### Computed shear modulus, elastic constant C12, elastic constant C11 and mean nearest-neighbour distance for crystals of three elements

For 6 crystals of three elements, we calculated the shear modulus, elastic constant C12, elastic constant C11 and mean nearest-neighbour distance with bond-order, using LAMMPS 22 Jul 2025. The results are collected in the table below.

```
crystal         shear modulus (GPa)  C12 (GPa)  C11 (GPa)  mean nearest-neighbour distance (Å)
ZnCdTe2 (P3m1)                 19.1       38.0      67.74                                2.667
Zn4CdTe5 (R3m)                 19.2       37.4      73.53                                2.625
Cd2TeSe (P3m1)                 17.9       35.8      66.01                                2.663
Cd2TeSe (R3m)                  17.6       35.9      68.33                                2.662
Cd5Te4Se (R3m)                 16.8       28.7      64.00                                2.744
ZnCd4Te5 (R3m)                 17.1       29.5      64.55                                2.745
```

In general, the elastic constant C12 is higher where the shear modulus is higher, with some exceptions. Zn4CdTe5 runs against this trend. Its shear modulus is higher than that of ZnCdTe2 (19.2 GPa against 19.1 GPa), yet its elastic constant C12 is lower (37.4 GPa against 38.0 GPa). Of all entries, ZnCdTe2 shows the highest elastic constant C12 and Cd5Te4Se the lowest, at 38.0 GPa and 28.7 GPa respectively.